The table lists the density of states near the Fermi level and work function of 8 films with (111) faces, calculated with r2SCAN+rVV10 in VASP. The calculations used crystal structures relaxed with PBEsol.

```
crystal       crystal structure    film  DOS within 0.2 eV of the Fermi level (states/eV per atom)  work function (eV)
Rb2WCl6(111)              Fm-3m  22.7 Å                                                        1.2                4.09
AgPt3(111)           Cu3Au type   4.5 Å                                                        1.1                5.36
Fe3Pd(111)           Cu3Au type   4.2 Å                                                        1.1                4.65
ZnPt3(111)           Cu3Au type   4.5 Å                                                        0.9                5.36
W(111)                      bcc   7.3 Å                                                        0.9                4.42
AlFe3(111)           Cu3Au type   4.2 Å                                                        0.8                4.91
NiCu3(111)           Cu3Au type   8.2 Å                                                        0.5                4.94
LaB6(111)                 Pm-3m   9.5 Å                                                        0.1                4.11
```

A clear trend of the density of states near the Fermi level with the work function is not found for these crystals.